Calculated defect formation energy and maximum gap near the Fermi level of point defects in crystals that contain indium

Unnamed-code calculations with PBEsol gave the defect formation energy and maximum gap near the Fermi level of the 15 point defects in crystals that contain indium tabulated below.

| crystal | crystal structure | defect | defect formation energy (eV) | max. gap near the Fermi level (eV) |
|---|---|---|---|---|
| AlInP2 | Pmc2_1 | Al-on-In antisite, cell of 32 atoms | -0.7 | 1.45 |
| Ga2InAsP2 | Imm2 | Ga-on-In antisite, cell of 30 atoms | -0.3 | 0.68 |
| Al3Ga2InAs2P4 | P1 | In-on-Al antisite (site 3 of 3), cell of 36 atoms | 0.7 | 1.29 |
| InAgSe2O8 | C2/m | O vacancy (site 3 of 3), cell of 35 atoms | 1.2 | 0.91 |
| YSc2InO6 | R3 | Sc interstitial, cell of 41 atoms | 1.3 | 1.68 |
| AlGa2In2P5 | Cm | Cu interstitial, cell of 31 atoms | 1.8 | 1.13 |
| Al2GaIn2P5 | R3m | Al interstitial, cell of 31 atoms | 2.6 | 1.00 |
| Al2GaInO6 | R3 | Ga-on-Al antisite (site 2 of 2), cell of 40 atoms | 2.8 | 3.00 |
| In2SiGeO7 | Cm | O vacancy (site 2 of 5), cell of 32 atoms | 3.4 | 2.18 |
| AlGa3In4N8 | Cm | Cu interstitial, cell of 33 atoms | 3.5 | 0.65 |
| In5AgSe4S4 | P-42m | In vacancy (next to 4 S), cell of 27 atoms | 3.7 | 0.69 |
| YAl6GaIn4N12 | P1 | N vacancy (site 8 of 12), cell of 23 atoms | 4.6 | 1.57 |
| In2O3 | Pbca | In vacancy (site 1 of 2), cell of 39 atoms | 4.9 | 0.77 |
| YAlIn2O6 | R3 | In-on-Y antisite, cell of 40 atoms | 4.9 | 2.30 |
| Al2GaInN4 | Cm | Ga vacancy (site 1 of 2), cell of 31 atoms | 7.4 | 0.85 |

The Ga-on-Al antisite in Al2GaInO6 has the largest maximum gap near the Fermi level in the table (3.00 eV), the Cu interstitial in AlGa3In4N8 the smallest maximum gap near the Fermi level (0.65 eV). The maximum gap near the Fermi level and the defect formation energy show no clear relation in this table. Of the crystals, 6 contain oxygen. Their mean maximum gap near the Fermi level is 1.81 eV, against 1.03 eV for the rest. Similar maximum gap near the Fermi level does not imply similar defect formation energy: the Ga-on-In antisite in Ga2InAsP2 and the In vacancy in In5AgSe4S4 have 0.68 eV and 0.69 eV but -0.3 eV and 3.7 eV. All defects are neutral. Their energies are for atoms exchanged with the pure elements.